## Debye temperature, Poisson's ratio, shear modulus and mean nearest-neighbour distance across a set of crystals of space group Pm that contain phosphorus

Here we look at 10 crystals of space group Pm that contain phosphorus. For each one, the Debye temperature, Poisson's ratio, shear modulus and mean nearest-neighbour distance were computed with SevenNet-l3i5, using SevenNet, and the results are collected in the table.

| crystal | elastic Debye temperature (K) | Poisson's ratio | shear modulus (GPa) | mean nearest-neighbour distance (Å) |
|---|---|---|---|---|
| In6SbAs3P2 | 227 | 0.29 | 23 | 2.65 |
| Ga4In2Sb3As2P | 224 | 0.29 | 22 | 2.56 |
| FeRuSiP | 496 | 0.33 | 85 | 2.31 |
| Ga4Sb2AsP | 255 | 0.28 | 26 | 2.48 |
| AlGa2In5Sb5P3 | 212 | 0.31 | 20 | 2.60 |
| Al3In5Sb5P3 | 222 | 0.32 | 20 | 2.60 |
| MnFe3Co4P4 | 426 | 0.32 | 59 | 2.21 |
| Rb2Cd8As5P | 172 | 0.30 | 13 | 2.79 |
| Al4PN3 | 683 | 0.31 | 68 | 1.96 |
| Ga4In2Sb4AsP | 210 | 0.29 | 20 | 2.58 |

Sort the rows by shear modulus and the mean nearest-neighbour distance mostly drops as you go, so a higher shear modulus usually means a smaller mean nearest-neighbour distance. The trend breaks for In6SbAs3P2 and Ga4In2Sb4AsP: In6SbAs3P2 has a higher shear modulus (23 GPa, against 20 GPa for Ga4In2Sb4AsP), but the mean nearest-neighbour distance of In6SbAs3P2 is larger, at 2.65 Å against 2.58 Å. Of all the crystals listed, Rb2Cd8As5P has the largest mean nearest-neighbour distance and Al4PN3 the smallest mean nearest-neighbour distance, with 2.79 Å and 1.96 Å.